Volume per atom, density and minimum direct gap for a set of crystals of two elements

Calculations with AM05, performed in SIESTA, yield the volume per atom, density and minimum direct gap of the 8 crystals of two elements listed below.

```
crystal  structure  volume per atom (Å³)  density (g/cm³)  minimum direct gap (eV)
SiO2          Cmcm                 18.19              1.8                     6.24
BaTe     rock salt                 42.58              5.2                     2.43
SiO2      fluorite                  7.84              4.2                     1.90
Ga2S3         Imm2                 21.90              3.6                     1.55
CdAs2       I4_122                 24.76              5.9                     0.97
WO3         P4/ncc                 13.61              7.1                     0.92
PbS      rock salt                 26.40              7.5                     0.42
PbTe     NiAs type                 34.67              8.0                     0.26
```

With respect to the minimum direct gap, the extremes are SiO2 (Cmcm) at 6.24 eV and PbTe at 0.26 eV. Crystals with a larger minimum direct gap tend to have a lower density. The tendency does not hold for BaTe and Ga2S3. With a minimum direct gap of 2.43 eV, BaTe exceeds Ga2S3 (1.55 eV), but the density of BaTe, 5.2 g/cm³, is higher than that of Ga2S3, 3.6 g/cm³. A mean minimum direct gap of 3.02 eV is found for the 3 crystals that contain oxygen, and one of 1.13 eV for the rest.